Arsenic-doped crystals that contain sulfur: distance to the site's neighbours and change in volume per atom

The table below lists the distance to the site's neighbours and change in volume per atom of 17 arsenic-doped crystals that contain sulfur, calculated with rVV10 in the unnamed code.

```
crystal       crystal structure                      defect  mean distance to neighbours (Å)  change in volume (%)
PdSeS                    P2_1/c  As-doped, cell of 24 atoms                             2.45                -3.127
VMoTe3S                    P3m1  As-doped, cell of 24 atoms                             2.48                -1.407
Mo2Te3S                    P3m1  As-doped, cell of 24 atoms                             2.63                -1.388
SnS2                  CdI2 type  As-doped, cell of 27 atoms                             2.57                -1.270
Mo4Te4Se3S                 P3m1  As-doped, cell of 36 atoms                             2.58                -1.225
W2Mo2Te5Se2S                 Cm  As-doped, cell of 24 atoms                             2.58                -1.178
Bi2Te2S                    R-3m  As-doped, cell of 35 atoms                             2.99                -1.152
HfTiSe2S2                  P3m1  As-doped, cell of 24 atoms                             2.68                -0.849
Hf2PtS6                   P-3m1  As-doped, cell of 36 atoms                             2.68                -0.678
NbSnSeS3                     Cm  As-doped, cell of 36 atoms                             2.53                -0.554
HfSnSeS3                   P3m1  As-doped, cell of 24 atoms                             2.77                -0.530
NbS2                   P6_3/mmc  As-doped, cell of 24 atoms                             2.62                -0.021
Ga8Se5S3                   P3m1  As-doped, cell of 48 atoms                             2.46                 0.234
WMoSe2S2                   P3m1  As-doped, cell of 36 atoms                             2.58                 0.261
WMo3S8                    P-6m2  As-doped, cell of 36 atoms                             2.57                 0.353
Cd2SeS                   P4/nmm  As-doped, cell of 32 atoms                             2.84                 0.864
SiSnS4                    P-4m2  As-doped, cell of 24 atoms                             2.42                 1.048
```

Among these crystals, As-doped SiSnS4 has the smallest distance to the site's neighbours (2.42 Å) and As-doped Bi2Te2S the largest (2.99 Å). The distance to the site's neighbours does not follow the change in volume per atom in any clear way here.